Values of change in volume per atom and substitution energy for antimony-doped crystals that contain germanium

This table lists the change in volume per atom and substitution energy of 10 antimony-doped crystals that contain germanium, calculated with PET-OMAD-S in UPET 0.3.1.

| crystal | crystal structure | defect | change in volume (%) | substitution energy (eV) |
|---|---|---|---|---|
| Au6GeSn | Pmm2 | Sb-doped, cell of 32 atoms | 0.275 | 0.45 |
| SiGe4Sn | P3m1 | Sb-doped, cell of 24 atoms | 0.546 | 0.34 |
| SiGe | wurtzite | Sb-doped, cell of 36 atoms | 1.446 | 0.72 |
| Si5Ge | C2/m | Sb-doped, cell of 36 atoms | 1.567 | 0.73 |
| Si5Ge3 | Pmm2 | Sb-doped, cell of 32 atoms | 1.611 | 0.83 |
| Ge | P4_32_12 | Sb-doped, cell of 24 atoms | 1.786 | 0.35 |
| LaIrGe3 | I4mm | Sb-doped, cell of 25 atoms | 1.883 | 0.36 |
| Si3Ge5Sn2 | R3m | Sb-doped, cell of 30 atoms | 1.941 | 0.54 |
| SiGe9 | R3m | Sb-doped, cell of 30 atoms | 2.033 | 0.71 |
| Si3Ge4Sn | I2_12_12_1 | Sb-doped, cell of 32 atoms | 2.300 | 0.62 |

Sb-doped Si5Ge3 comes out on top for substitution energy with 0.83 eV, while Sb-doped SiGe4Sn sits at the bottom with 0.34 eV. The substitution energy doesn't follow the change in volume per atom in any obvious pattern across this table. For the 7 crystals that contain silicon, the mean substitution energy comes to 0.64 eV. The remaining crystals average 0.39 eV.

All defects here are neutral. Their energies refer to atoms exchanged with the pure elements.